# Poisson's ratio and longitudinal speed of sound for a set of crystals that contain nitrogen

The following 18 crystals that contain nitrogen are listed with their Poisson's ratio and longitudinal speed of sound, as calculated with PET-MAD-S 1.6 in the program UPET 0.3.1.

| crystal | Poisson's ratio | longitudinal speed of sound (km/s) |
|---|---|---|
| Sc3AlN4 (Pm-3m) | 0.1817 | 10.233 |
| Sc3Al2N5 (C2/m) | 0.1844 | 10.152 |
| ScAl2GaN4 (P4mm) | 0.2024 | 9.623 |
| ScAlGaN3 (P3m1) | 0.2391 | 9.076 |
| Sc3AlGa3N7 (Cm) | 0.2459 | 8.489 |
| YScN2 (Pmmn) | 0.1780 | 8.140 |
| Y2AlN3 (Immm) | 0.2360 | 7.655 |
| ZrHfTi2N4 (Pmm2) | 0.1980 | 7.650 |
| Al2GaIn2N5 (Cm) | 0.2747 | 7.305 |
| Mg4HfN4 (P-43m) | 0.2392 | 7.172 |
| Y2TiAlN4 (P-42m) | 0.3408 | 6.987 |
| Al2Ga3InAs2N4 (P1) | 0.2699 | 6.436 |
| Ba2VSbN4 (P4mm) | 0.2996 | 5.191 |
| Ba2Hf2H3N3 (P-4m2) | 0.2381 | 5.081 |
| TaN (rock salt) | 0.4050 | 4.923 |
| Al2In4As3N3 (P3m1) | 0.3438 | 4.835 |
| GaIn2As2N (I-4m2) | 0.2925 | 4.640 |
| ZnH8Br2N4 (C2/m) | 0.2651 | 3.686 |

As a rule, a higher longitudinal speed of sound goes with a lower Poisson's ratio, though the pattern is not strict. The trend does not hold everywhere. Compared with Ba2Hf2H3N3, Al2GaIn2N5 has a higher longitudinal speed of sound (7.305 km/s against 5.081 km/s), but its Poisson's ratio is higher (0.2747 against 0.2381). Likewise, the Poisson's ratio of Y2TiAlN4 is higher than that of ZnH8Br2N4 (0.3408 and 0.2651), even though Y2TiAlN4 has a higher longitudinal speed of sound (6.987 km/s and 3.686 km/s). The Poisson's ratio ranges from 0.1780 for YScN2 to 0.4050 for TaN. Taking the 6 crystals that contain scandium as a group, their mean Poisson's ratio is 0.2052. The remaining crystals average 0.2836.